What follows is a table of outward shift of the neighbours and maximum shift of a host atom for 10 silicon vacancies, computed with PBEsol in VASP.

```
crystal,crystal structure,defect,mean outward shift of neighbours (Å),max. shift of a host atom (Å)
Si3Ge2,Imm2,"Si vacancy (next to 1 Ge and 3 Si), cell of 29 atoms",-0.54,2.135
MgSiP2,I-42d,"Si vacancy, cell of 31 atoms",-0.50,1.404
Si13Ge,R3m,"Si vacancy (site 1 of 13), cell of 41 atoms",-0.48,1.117
Si7C,P-4m2,"Si vacancy (site 3 of 4), cell of 31 atoms",-0.38,0.400
Si2Sn,Pm,"Si vacancy (site 3 of 8), cell of 23 atoms",-0.29,0.448
TiTaSi2,P-6m2,"Si vacancy, cell of 35 atoms",-0.12,1.433
NiPtSi2,P4mm,"Si vacancy (next to 2 Ni, 4 Pt and 4 Si), cell of 31 atoms",-0.05,0.194
ZrSiS,P4/nmm,"Si vacancy, cell of 23 atoms",-0.01,0.069
HfTaSi,Pnma,"Si vacancy, cell of 23 atoms",-0.01,0.117
SiC,P6_3mc,"Si vacancy (site 2 of 2), cell of 31 atoms",0.26,0.328
```

For the Si vacancy in Si3Ge2 the outward shift of the neighbours is -0.54 Å, the smallest in the set, whereas the Si vacancy in SiC reaches 0.26 Å, the largest. Crystals with a larger maximum shift of a host atom mostly have a smaller outward shift of the neighbours, though not in every case. The Si vacancy in TiTaSi2 goes against this: its maximum shift of a host atom is larger than that of the Si vacancy in Si13Ge (1.433 Å against 1.117 Å), yet its outward shift of the neighbours is larger, -0.12 Å against -0.48 Å.